### Films with (10-10) faces: band gap and electron affinity

This table gives calculated values of the band gap and electron affinity for 14 films with (10-10) faces. The calculations were carried out with PBE+D3(BJ) in CP2K. The crystal structures were relaxed beforehand with a different method, PBEsol.

\begin{tabular}{lrrrr}
\hline
crystal & crystal structure & film & band gap (eV) & electron affinity (eV) \\
\hline
Ba3Cl5F(10-10) & – & 14 Å, F at the surface & 4.906 & 1.9 \\
BaCl2(10-10) & – & 14 Å, Cl at the surface & 4.714 & 2.2 \\
Ba3BrCl5(10-10) & – & 14 Å, Br at the surface & 4.459 & 2.4 \\
Ba3ICl5(10-10) & – & 14 Å, I at the surface & 3.591 & 2.8 \\
SiC(10-10) & P6\_3mc & 10.7 Å, H-capped & 2.671 & 2.2 \\
AlN(10-10) & wurtzite & 10.8 Å & 2.654 & 3.1 \\
Al2GaInO6(10-10) & P-3m1 & 5.5 Å & 1.729 & 4.7 \\
ZnTe(10-10) & wurtzite & 14.8 Å & 1.614 & 3.5 \\
CdPbS2(10-10) & R-3m & 4.6 Å & 1.409 & 3.7 \\
ZnO(10-10) & wurtzite & 11.2 Å & 0.934 & 4.9 \\
GaAs(10-10) & wurtzite & 13.9 Å & 0.837 & 3.9 \\
AlGa3In2N6(10-10) & P31m & 4.9 Å & 0.755 & 4.4 \\
BaNaBi(10-10) & P-62m & 22.3 Å & 0.327 & 2.3 \\
Ge3Sn(10-10) & P-3m1 & 10.8 Å, H-capped & 0.300 & 4.1 \\
\hline
\end{tabular}

In general, the electron affinity is smaller where the band gap is larger, with some exceptions. Not every pair follows this rule. With 1.729 eV against 0.327 eV, Al2GaInO6(10-10) has a larger band gap than BaNaBi(10-10), but its electron affinity is larger: 4.7 eV compared with 2.3 eV. Among the crystals in the table, Ba3Cl5F(10-10) has the largest band gap, at 4.906 eV, and Ge3Sn(10-10) the smallest, at 0.300 eV. If the table is divided into the 4 crystals that contain chlorine and the others, the mean band gap of the two groups is 4.418 eV and 1.323 eV respectively.